Computed mean nearest-neighbour distance and Poisson's ratio for crystals that contain zirconium

For 18 crystals that contain zirconium, the mean nearest-neighbour distance and Poisson's ratio were calculated with SevenNet-l3i5 in SevenNet and are given in the table. The mean atomic mass column is derived from the formula, not from the calculations.

```json
[
  {"crystal": "ZrHfSiGeO8", "structure": "P2", "mean atomic mass (u)": 41.54, "mean nearest-neighbour distance (Å)": 1.8004, "Poisson's ratio": 0.3278},
  {"crystal": "ZrGeO4", "structure": "Pc", "mean atomic mass (u)": 37.98, "mean nearest-neighbour distance (Å)": 1.8884, "Poisson's ratio": 0.3091},
  {"crystal": "ZrHfGe2O8", "structure": "P-1", "mean atomic mass (u)": 45.25, "mean nearest-neighbour distance (Å)": 1.9410, "Poisson's ratio": 0.2875},
  {"crystal": "ZrNbO4", "structure": "Pmn2_1", "mean atomic mass (u)": 41.35, "mean nearest-neighbour distance (Å)": 2.0594, "Poisson's ratio": 0.3547},
  {"crystal": "ZrHf3O8", "structure": "C2/c", "mean atomic mass (u)": 62.89, "mean nearest-neighbour distance (Å)": 2.0608, "Poisson's ratio": 0.3855},
  {"crystal": "ZrCrN2", "structure": "P-6", "mean atomic mass (u)": 42.81, "mean nearest-neighbour distance (Å)": 2.0609, "Poisson's ratio": 0.4170},
  {"crystal": "ZrSnO3", "structure": "R3m", "mean atomic mass (u)": 51.59, "mean nearest-neighbour distance (Å)": 2.0950, "Poisson's ratio": 0.3366},
  {"crystal": "Zr2HfTiN2", "structure": "Pm", "mean atomic mass (u)": 72.80, "mean nearest-neighbour distance (Å)": 2.1810, "Poisson's ratio": 0.4132},
  {"crystal": "Ba3Zr2Nb2O12", "structure": "R-3m", "mean atomic mass (u)": 51.17, "mean nearest-neighbour distance (Å)": 2.1907, "Poisson's ratio": 0.2610},
  {"crystal": "Zr3Hf2O10", "structure": "R-3m", "mean atomic mass (u)": 52.71, "mean nearest-neighbour distance (Å)": 2.2047, "Poisson's ratio": 0.3178},
  {"crystal": "ZrHfNbN3", "structure": "I4mm", "mean atomic mass (u)": 67.44, "mean nearest-neighbour distance (Å)": 2.2221, "Poisson's ratio": 0.3263},
  {"crystal": "ZrHf3TiN5", "structure": "Imm2", "mean atomic mass (u)": 74.46, "mean nearest-neighbour distance (Å)": 2.2249, "Poisson's ratio": 0.2952},
  {"crystal": "Ba3ZrNb2O9", "structure": "P4/mmm", "mean atomic mass (u)": 55.53, "mean nearest-neighbour distance (Å)": 2.2545, "Poisson's ratio": 0.2863},
  {"crystal": "ZrTaSiC", "structure": "R3m", "mean atomic mass (u)": 78.07, "mean nearest-neighbour distance (Å)": 2.3605, "Poisson's ratio": 0.2986},
  {"crystal": "Sc2ZrAs2S2", "structure": "Pmmm", "mean atomic mass (u)": 56.44, "mean nearest-neighbour distance (Å)": 2.6364, "Poisson's ratio": 0.2948},
  {"crystal": "Zr4Ti4CdAg3", "structure": "I4mm", "mean atomic mass (u)": 82.70, "mean nearest-neighbour distance (Å)": 2.9000, "Poisson's ratio": 0.3746},
  {"crystal": "Zr5AuSn3", "structure": "P6_3/mcm", "mean atomic mass (u)": 112.14, "mean nearest-neighbour distance (Å)": 2.9273, "Poisson's ratio": 0.3207},
  {"crystal": "Zr10AlIn6Sn", "structure": "P-31m", "mean atomic mass (u)": 97.05, "mean nearest-neighbour distance (Å)": 2.9466, "Poisson's ratio": 0.3719}
]
```

In this set, the mean atomic mass does not follow the Poisson's ratio in any clear way. The mean Poisson's ratio is 0.3629 for the 4 crystals that contain nitrogen and 0.3234 for the others. With a Poisson's ratio of 0.3263, ZrHfNbN3 is close to Zr5AuSn3 at 0.3207. The mean atomic mass of ZrHfNbN3, 67.44 u, differs clearly from the 112.14 u of Zr5AuSn3. The highest Poisson's ratio in the table belongs to ZrCrN2, at 0.4170, and the lowest to Ba3Zr2Nb2O12, at 0.2610.